For 15 crystals of space group P-4m2 that contain nitrogen, the following table gives the lattice parameters a as calculated with LAK in VASP 6.6.1. The column for mean atomic mass comes from the formula alone and not from the calculations.

\begin{tabular}{lrr}
\hline
crystal & mean atomic mass (u) & a (Å) \\
\hline
B2PN & 16.7 & 2.919 \\
Al2PN & 24.7 & 3.491 \\
GaAl3N4 & 25.8 & 3.128 \\
GaAlN2 & 31.2 & 3.160 \\
Al2AsN & 35.7 & 3.564 \\
InBN2 & 38.4 & 2.960 \\
GaAs3N4 & 43.8 & 3.275 \\
Ga2PN & 46.1 & 3.571 \\
YGaN2 & 46.7 & 3.495 \\
ScInN2 & 46.9 & 3.543 \\
GaInN2 & 53.1 & 3.378 \\
InAsN2 & 54.4 & 3.720 \\
GaIn3N4 & 58.8 & 3.480 \\
In2PN & 68.7 & 3.903 \\
In2AsN & 79.6 & 3.972 \\
\hline
\end{tabular}

The lattice parameter a ranges from 2.919 Å for B2PN to 3.972 Å for In2AsN. Where the mean atomic mass is higher, the lattice parameter a is mostly larger too. Compared with Al2AsN, GaInN2 has a higher mean atomic mass, 53.1 u against 35.7 u, but a lattice parameter a that is smaller, 3.378 Å against 3.564 Å. The same happens for GaIn3N4 and Ga2PN. Here GaIn3N4 has the higher mean atomic mass of the two, 58.8 u against 46.1 u for Ga2PN, and yet its lattice parameter a is smaller, at 3.480 Å compared with 3.571 Å.